# Calculated net spin moments per atom of crystals of space group P3m1 that contain silver

The following table holds calculated values. It gives the net spin moments per atom for 8 crystals of space group P3m1 that contain silver. The calculations used PBE in FLEUR MaX-R8.1. All structures had already been relaxed with PBEsol. This is a different method from the one used for the values. Mean atomic mass comes directly from the formula. The calculations do not produce it.

| crystal | mean atomic mass (u) | net moment per atom (μB) |
|---|---|---|
| NiAgIr2 | 137.75 | 0.20 |
| Ni2AgIr3 | 133.65 | 0.27 |
| InCoCuAg | 86.29 | 0.37 |
| In2Co3Cu3Ag3Pd | 85.59 | 0.39 |
| CoCuAg | 76.78 | 0.53 |
| Co2NiAg | 71.11 | 0.97 |
| Co5Ni4Ag | 63.73 | 1.10 |
| Fe2NiAg | 69.56 | 1.45 |

Where the net spin moment per atom is larger, the mean atomic mass is usually lower. Compare Fe2NiAg with Co5Ni4Ag. The net spin moment per atom is larger for Fe2NiAg (1.45 μB against 1.10 μB). The mean atomic mass is higher for Fe2NiAg (69.56 u against 63.73 u). This runs against the tendency. Among these crystals, the net spin moment per atom is largest for Fe2NiAg (1.45 μB). It is smallest for NiAgIr2 (0.20 μB).